Here are the formation energies I calculated for 8 crystals that contain cobalt, using LDA as implemented in GPAW. Unlike the other columns, the mean atomic mass was not calculated but simply taken from the formula.

| crystal | structure | formation energy (eV/atom) | mean atomic mass (u) |
|---|---|---|---|
| HfCo3Si4 | Pm | -0.5872 | 58.5 |
| Co3NiSi2 | P2_1/m | -0.5843 | 48.6 |
| Al4CoIr | P4/mmm | -0.5687 | 59.8 |
| TiCo2 | cubic Laves | -0.4021 | 55.2 |
| Al4CoCu | I422 | -0.3317 | 38.4 |
| Al2CoCu | Cmmm | -0.3059 | 44.1 |
| Al8Co3 | C2/m | -0.2962 | 35.7 |
| Zn2Co4AgAu | P2/m | 0.1871 | 83.9 |

Zn2Co4AgAu comes out with the highest formation energy in the table (0.1871 eV/atom), and HfCo3Si4 with the lowest formation energy (-0.5872 eV/atom). Sorting the table by mean atomic mass does not bring the formation energy into any recognisable order.